### Crystals that contain zinc: band gap and mean nearest-neighbour distance

Calculated band gap and mean nearest-neighbour distance of 12 crystals that contain zinc are given below. Method: PBE+D3(BJ). Program: VASP 6.6.1. Unlike the other values, the mean atomic mass is not computed. It is derived from the formula.

```
crystal       structure  band gap (eV)  mean atomic mass (u)  mean nearest-neighbour distance (Å)
ZnCdO2           P4/mmm          0.000                  52.4                               2.1217
Zn2NCl             P3m1          0.000                  45.1                               2.0546
Cs2Zn3SN2        P6/mmm          0.402                  65.3                               2.4399
ZnAl2SiO6         P-3m1          0.562                  24.3                               1.8116
ZnSn7O8            Pmm2          0.621                  64.0                               2.1804
ZnCdSn2O4          I4mm          0.800                  59.9                               2.0900
ZnPbNCl            P3m1          1.390                  80.5                               2.1260
ZnS            P6_3/mmc          1.443                  48.7                               2.2485
Zn4SiGe2SnN8         P1          1.581                  41.6                               1.8896
Zn2SeS           Pmn2_1          1.583                  60.4                               2.3589
Mg3ZnO4            P3m1          2.147                  25.3                               1.9755
ZnGa2S4             I-4          2.425                  47.6                               2.2991
```

Mean nearest-neighbour distance: maximum 2.4399 Å (Cs2Zn3SN2), minimum 1.8116 Å (ZnAl2SiO6). Crystals with a larger mean nearest-neighbour distance mostly have a higher mean atomic mass as well.

One exception: Zn2SeS, with mean nearest-neighbour distance 2.3589 Å, has a mean atomic mass of 60.4 u, while ZnPbNCl, with mean nearest-neighbour distance 2.1260 Å, has 80.5 u. So Zn2SeS has the larger mean nearest-neighbour distance but its mean atomic mass is lower. Although ZnCdO2 and ZnPbNCl are nearly equal in mean nearest-neighbour distance, at 2.1217 Å and 2.1260 Å, their mean atomic mass differs clearly, at 52.4 u and 80.5 u.